The table below lists the minimum direct gaps of 10 crystals that contain oxygen, which I calculated with r2SCANh in the unnamed plane-wave code. For the structures I relied on a prior relaxation with PBEsol, a separate method from the one behind these numbers. The column with the mean atomic mass needs no calculation, since the formula already fixes it.

| crystal | structure | mean atomic mass (u) | minimum direct gap (eV) |
|---|---|---|---|
| SiO2 | P4_2/mnm | 20.0 | 7.327 |
| SiO2 | Pbcn | 20.0 | 7.562 |
| TiO2 | I4_1/amd | 26.6 | 3.729 |
| TiO2 | P4_2/mnm | 26.6 | 3.082 |
| TiO2 | rutile | 26.6 | 3.094 |
| TiO2 | Fd-3m | 26.6 | 4.674 |
| BaCaTi2O6 | I-42m | 36.9 | 3.227 |
| ScInO3 | R-3c | 41.6 | 3.326 |
| Ba2TiSnO6 | P4/mmm | 53.7 | 3.295 |
| Ba2TiPbO6 | Amm2 | 62.6 | 2.397 |

If we sort the table by minimum direct gap, Ba2TiPbO6 comes at one end with 2.397 eV and SiO2 (Pbcn) at the other with 7.562 eV. Where the minimum direct gap is larger, the mean atomic mass is mostly lower. Not every pair fits. For ScInO3 and TiO2 (P4_2/mnm) the minimum direct gap is 3.326 eV and 3.082 eV, the mean atomic mass 41.6 u and 26.6 u, so ScInO3 has the higher mean atomic mass in spite of its larger minimum direct gap. Here is another case that does not fit. Compared with TiO2 (rutile), Ba2TiSnO6 has the larger minimum direct gap, 3.295 eV against 3.094 eV, and still its mean atomic mass is higher: 53.7 u as opposed to 26.6 u. If I average the minimum direct gap over the 7 crystals that contain titanium, I get 3.357 eV. For the rest the mean is 6.072 eV.